# Table of elastic constant C11 and mean nearest-neighbour distance for elemental crystals

The table lists the elastic constant C11 and mean nearest-neighbour distance of 12 elemental crystals. All values were calculated with revPBE in SIESTA.

| crystal | structure | C11 (GPa) | mean nearest-neighbour distance (Å) |
|---|---|---|---|
| Sr | bcc | 26.34 | 4.10 |
| Sn | I4/mmm | 50.69 | 3.39 |
| Mg | hcp | 59.92 | 3.19 |
| Hg | I4/mmm | 44.20 | 3.17 |
| Au | fcc | 140.79 | 2.98 |
| Ti | fcc | 126.59 | 2.93 |
| Al | hcp | 129.81 | 2.84 |
| Pt | fcc | 278.82 | 2.82 |
| Pd | fcc | 182.59 | 2.80 |
| V | bcc | 250.41 | 2.62 |
| Si | P6_3/mmc | 175.60 | 2.38 |
| C | P6_3/mmc | 1139.96 | 1.55 |

A higher elastic constant C11 tended to go with a smaller mean nearest-neighbour distance in this table. Pt and Si did not fit this. The elastic constant C11 of Pt was higher (278.82 GPa against 175.60 GPa), but its mean nearest-neighbour distance, 2.82 Å, was larger than the 2.38 Å of Si. The elastic constant C11 was highest for C and lowest for Sr, with values of 1139.96 GPa and 26.34 GPa.